Below are calculated values for 8 crystals of space group P4/mmm. The table gives the net spin moments per atom, computed with LDA in Quantum ESPRESSO. The mean atomic mass comes from the formula, not from the calculations.

```
crystal	mean atomic mass (u)	net moment per atom (μB)
Cr2MoO9	29	0.048
CaMnSO2	32	0.000
SrMnSO2	41	0.000
La2ScFeO6	47	0.225
SrFe2PbO6	50	0.675
MnFe2Ni3	57	0.974
MnFeCo6	58	0.613
Mn6ZnAuN2	62	0.920
```

The mean atomic mass and the net spin moment per atom tend to rise together. A higher mean atomic mass usually comes with a larger net spin moment per atom. An exception to the trend: SrMnSO2 has a higher mean atomic mass than Cr2MoO9 (41 u against 29 u), but a smaller net spin moment per atom (0.000 μB against 0.048 μB). The mean net spin moment per atom is 0.190 μB for the 5 crystals that contain oxygen, and 0.836 μB for the others.